### Crystals of space group Pm and their calculated Young's modulus and longitudinal speed of sound

In the table below are the Young's modulus and longitudinal speed of sound of 15 crystals of space group Pm. These values were not taken from elsewhere but calculated by us with SevenNet-l3i5 in SevenNet 0.13.0.

| crystal | Young's modulus (GPa) | longitudinal speed of sound (km/s) |
|---|---|---|
| PdPt3Ge4 | 70.79 | 3.67 |
| Zn4TeSeS2 | 55.05 | 4.24 |
| Ni2PdPtGe4 | 98.11 | 4.39 |
| ZrHfGe2O8 | 77.98 | 4.47 |
| NiPdPt2Si4 | 106.05 | 4.69 |
| Mn3FeAs4 | 128.49 | 4.79 |
| LaLu2YO6 | 112.66 | 4.87 |
| TiCo2IrSi4 | 125.67 | 4.95 |
| Al3BiO6 | 75.09 | 5.01 |
| LaLuY2O6 | 108.03 | 5.16 |
| Fe2Ni8PdPt | 187.15 | 5.35 |
| CoNi2PtSi4 | 136.78 | 5.44 |
| Al2RhRu | 192.49 | 6.08 |
| CrCoNi2B4 | 232.48 | 7.39 |
| SiGeSn2O8 | 276.81 | 7.58 |

As the Young's modulus becomes higher, the longitudinal speed of sound generally becomes higher as well, though a few crystals may depart from this pattern. The comparison between NiPdPt2Si4 and Al3BiO6 runs the other way. Although the Young's modulus of NiPdPt2Si4 is higher, at 106.05 GPa against 75.09 GPa, its longitudinal speed of sound is lower, at 4.69 km/s against 5.01 km/s.